**Calculated values of electron affinity, band gap and ionisation energy for films with (100) faces**

For 12 films with (100) faces I calculated the electron affinity, band gap and ionisation energy with HSE06@PBE, running the calculations in GPAW. The results are in the table that follows. For the structures themselves I relied on a prior relaxation with r2SCAN.

| crystal | crystal structure | film | electron affinity (eV) | band gap (eV) | ionisation energy (eV) |
|---|---|---|---|---|---|
| Al2O3(100) | C2/m | 17.4 Å | 1.916 | 6.23 | 8.15 |
| Si3Ge(100) | Pmn2_1 | 7.8 Å, H-capped | 2.814 | 2.37 | 5.19 |
| GaB2N3(100) | Imm2 | 6.8 Å | 3.286 | 3.37 | 6.65 |
| AlInAsP(100) | Pmn2_1 | 4.1 Å | 3.436 | 2.57 | 6.01 |
| AlGa2As3(100) | Imm2 | 8.0 Å | 3.731 | 1.75 | 5.49 |
| CdBiS2Br(100) | C2/m | 19.9 Å | 3.943 | 1.68 | 5.63 |
| Al3As2P(100) | I-4m2 | 8.0 Å | 3.943 | 1.94 | 5.88 |
| B3P2N(100) | Imm2 | 9.0 Å | 4.158 | 1.98 | 6.13 |
| RbAuI3(100) | C2/m | 11.7 Å | 4.351 | 1.24 | 5.59 |
| GeSnO4(100) | I-4m2 | 5.9 Å | 4.763 | 2.96 | 7.72 |
| NaSbO3(100) | Pnma | 11.0 Å | 5.063 | 2.49 | 7.56 |
| HfGeO4(100) | Cmmm | 6.5 Å | 5.886 | 3.43 | 9.31 |

As a tendency, the band gap and the ionisation energy rise together in this table. The tendency does not hold for Si3Ge(100) and CdBiS2Br(100). The band gap of Si3Ge(100) is 2.37 eV and that of CdBiS2Br(100) is 1.68 eV, but the ionisation energy of Si3Ge(100), 5.19 eV, is lower than the 5.63 eV of CdBiS2Br(100). Of all the crystals here, HfGeO4(100) has the highest ionisation energy (9.31 eV), while Si3Ge(100) has the lowest (5.19 eV).